Values of elastic constant C13, Debye temperature and mean nearest-neighbour distance in a set of crystals that contain niobium

For 11 crystals that contain niobium, the elastic constant C13, Debye temperature and mean nearest-neighbour distance were calculated with PBEsol using the unnamed plane-wave code, and the results are collected below.

| crystal | structure | C13 (GPa) | elastic Debye temperature (K) | mean nearest-neighbour distance (Å) |
|---|---|---|---|---|
| Hf2TaNbC4 | P4/mmm | 110 | 613.03 | 2.24 |
| HfNbC2 | I4_1/amd | 112 | 647.31 | 2.26 |
| Nb2PbC | P6_3/mmc | 118 | 364.18 | 2.40 |
| TiNbCN | I4_1md | 123 | 833.18 | 2.13 |
| Nb3VCN3 | P3m1 | 140 | 767.72 | 2.17 |
| NbMo3 | P4/mmm | 154 | 442.66 | 2.74 |
| Ta2Nb3 | R-3m | 160 | 268.80 | 2.80 |
| Nb2Ru | I4/mmm | 163 | 329.85 | 2.74 |
| NbIr2Mo5 | P-4m2 | 175 | 404.55 | 2.55 |
| NbMo2 | CdI2 type | 194 | 426.73 | 2.74 |
| NbPt8 | I4/mmm | 238 | 300.38 | 2.74 |

The largest mean nearest-neighbour distance in the table belongs to Ta2Nb3 (2.80 Å), the smallest mean nearest-neighbour distance to TiNbCN (2.13 Å). Crystals with a larger mean nearest-neighbour distance tend to have a lower Debye temperature. Compared with Nb2PbC, NbMo3 has a larger mean nearest-neighbour distance (2.74 Å versus 2.40 Å) and yet a higher Debye temperature (442.66 K versus 364.18 K).